**A table of sheets that contain oxygen with their band gap and energy above the bulk**

This table holds calculated band gap and energy above the bulk for 11 sheets that contain oxygen. The method was PBE+D3(BJ), run in VASP.

```
crystal	form	band gap (eV)	energy above the bulk (J/m²)
Tl2O	4 layers	0.8	0.40
SnPb3O4	single layer	2.3	0.43
VBrO	2 layers	0.0	0.29
Nb2O5	2 layers	2.9	0.55
LaBiI2O2	2 layers	1.3	0.33
VClO	2 layers	0.0	0.27
CaH2O2	4 layers	3.7	0.51
CaCdH4O4	single layer	2.8	0.49
CrCo3O8	single layer	0.0	0.31
SnO2	3 layers	2.1	0.34
MgZnH4O4	2 layers	2.6	0.60
```

MgZnH4O4 has the highest energy above the bulk in the table, at 0.60 J/m². VClO has the lowest energy above the bulk, at 0.27 J/m². Here band gap and energy above the bulk mostly rise together. A larger band gap usually comes with a higher energy above the bulk.

CaH2O2 is an exception. Its band gap is larger than that of MgZnH4O4 (3.7 eV against 2.6 eV). Yet its energy above the bulk is lower: 0.51 J/m² against 0.60 J/m². The mean energy above the bulk is 0.53 J/m² for the 3 crystals that contain hydrogen, and 0.36 J/m² for the rest.